### Table of volume per atom and net spin moment per atom for elemental crystals

This entry holds the volume per atom and net spin moment per atom of 6 elemental crystals, as calculated with PBE in the unnamed plane-wave code.

| crystal | structure | volume per atom (Å³) | net moment per atom (μB) |
|---|---|---|---|
| Co | hcp | 10.8 | 1.60 |
| Ni | I4/mmm | 10.9 | 0.00 |
| Co | bcc | 11.1 | 1.73 |
| Cr | I-43m | 11.9 | 0.01 |
| Co | I-43m | 11.1 | 1.68 |
| Ni | hcp | 10.9 | 0.66 |

The net spin moment per atom is largest for Co (bcc), with 1.73 μB, and smallest for Ni (I4/mmm), with 0.00 μB. Volume per atom and net spin moment per atom do not appear to be connected in any clear way here. The 3 crystals that contain cobalt have a mean net spin moment per atom of 1.67 μB, the others one of 0.22 μB. As is usual for PBE, the volumes are probably slightly larger than measured, and the densities slightly lower.